### Crystals that contain silicon and their effective electron mass, minimum direct gap and formation energy

Here are 10 crystals that contain silicon. The columns show effective electron mass, minimum direct gap and formation energy. These are calculated values. The method is PBEsol, and the program is VASP. The mean atomic mass is not a calculated result. It follows from the formula. These calculations do not show whether every crystal here can be made. Some exist only on paper.

| crystal | structure | electron mass (mₑ) | mean atomic mass (u) | minimum direct gap (eV) | formation energy (eV/atom) |
|---|---|---|---|---|---|
| TiSiO4 | Ima2 | 4.828 | 23 | 3.738 | -2.9420 |
| ZrSi5N8 | Pm | 1.078 | 25 | 2.700 | -1.1770 |
| SiCN2 | Pmn2_1 | 0.629 | 17 | 2.280 | -0.1465 |
| Si2PbC3 | P6_3mc | 0.586 | 50 | 1.114 | 0.5300 |
| Zr2HfSiO8 | Pmmm | 0.552 | 43 | 1.650 | -3.1875 |
| BaSc2Si2O8 | P-3 | 0.539 | 32 | 4.674 | -3.1870 |
| ZrSi3Ge2N8 | Pm | 0.493 | 31 | 2.419 | -0.8679 |
| Si3GeC2 | Cmc2_1 | 0.302 | 30 | 1.352 | 0.0899 |
| CdSiP2 | P-4m2 | 0.228 | 51 | 0.469 | -0.1059 |
| ZnCuAgSiS4 | I-4 | 0.194 | 49 | 1.110 | -0.5274 |

A larger minimum direct gap mostly goes with a lower formation energy. The link is not strict. Not every pair fits. ZrSi5N8 has the larger minimum direct gap, 2.700 eV compared with 1.650 eV for Zr2HfSiO8. Its formation energy, -1.1770 eV/atom, is higher than the -3.1875 eV/atom of Zr2HfSiO8. A further exception follows. For Si2PbC3, the minimum direct gap is 1.114 eV. For CdSiP2, it is 0.469 eV. So Si2PbC3 has the larger minimum direct gap. But the formation energy of Si2PbC3 is higher, at 0.5300 eV/atom against -0.1059 eV/atom for CdSiP2. Si2PbC3 has the highest formation energy in the table, at 0.5300 eV/atom. Zr2HfSiO8 has the lowest, at -3.1875 eV/atom. 3 of the crystals contain oxygen. Their mean formation energy is -3.1055 eV/atom. For the others it is -0.3150 eV/atom.